Crystals that contain niobium and their calculated densities of states near the Fermi level

We consider 13 crystals that contain niobium. Their densities of states near the Fermi level were calculated at the PBEsol level with CP2K and are listed in the table. The calculations start from structures that had been relaxed with PBE+D3(BJ). Unlike the other columns, the mean atomic mass is fixed by the formula and was not calculated.

```
crystal	structure	mean atomic mass (u)	DOS within 0.2 eV of the Fermi level (states/eV per atom)
TaNbPdS6	Cm	64	0.16
NbSn2Se2S4	P3m1	69	0.28
NbSbI4Cl4	Pmmm	86	0.30
NbWS4	Cm	67	0.45
NbMoSe2S2	P3m1	68	0.47
NbMoS4	Cm	53	0.47
NbGaTe4	P2/m	112	0.54
NbSbS4	P3m1	57	0.60
NbWTe2S2	P-6m2	99	0.66
NbSe2	P6_3/mmc	84	0.83
NbSeS	P-6m2	68	0.87
NbSeS	P-3m1	68	0.88
NbFeS4	P-6m2	46	0.90
```

The data give no clear sign that the density of states near the Fermi level depends on the mean atomic mass. Of all entries, NbFeS4 shows the highest density of states near the Fermi level and TaNbPdS6 the lowest, at 0.90 states/eV per atom and 0.16 states/eV per atom respectively.